Point defects in crystals that contain indium: maximum shift of a host atom and defect formation energy

We calculated the maximum shift of a host atom and defect formation energy of 9 point defects in crystals that contain indium with SevenNet-l3i5, using SevenNet. The values are collected below.

```
crystal     crystal structure                                                                    defect  max. shift of a host atom (Å)  defect formation energy (eV)
Sc6InN7                  C2/m                         In-on-Sc antisite (site 3 of 3), cell of 28 atoms                          0.050                          4.68
ScGa2InO6                  R3                                       Ga-on-Sc antisite, cell of 40 atoms                          0.100                          4.18
In2O3                    Pbcn                                 O vacancy (site 1 of 2), cell of 39 atoms                          0.173                          3.89
InAs              zinc blende                                         In interstitial, cell of 33 atoms                          0.176                          2.48
GaIn5SbAs5               P3m1                                In vacancy (site 1 of 5), cell of 47 atoms                          0.329                          1.54
ScZnInO4                  R3m  O interstitial, +3% biaxial strain in the (0001) plane, cell of 29 atoms                          0.799                          1.14
GaInSbAs                  R3m                                       As-on-In antisite, cell of 28 atoms                          0.080                          1.09
Ac3In                P6_3/mmc                                              Ac vacancy, cell of 23 atoms                          0.563                          0.39
GaInTe2                  P2/m                                          O interstitial, cell of 25 atoms                          0.800                         -1.24
```

The maximum shift of a host atom mostly runs against the defect formation energy. A crystal whose defect formation energy is higher usually has a smaller maximum shift of a host atom. The tendency does not hold for the In interstitial in InAs and the As-on-In antisite in GaInSbAs. With a defect formation energy of 2.48 eV against 1.09 eV, the In interstitial in InAs still has a maximum shift of a host atom of 0.176 Å, which is larger than the 0.080 Å of the As-on-In antisite in GaInSbAs.

The 3 crystals that contain scandium have a mean defect formation energy of 3.33 eV, the others one of 1.36 eV. The In-on-Sc antisite in Sc6InN7 has the highest defect formation energy, at 4.68 eV. The O interstitial in GaInTe2 has the lowest, at -1.24 eV. The defects are neutral, and their energies are for atoms exchanged with the pure elements.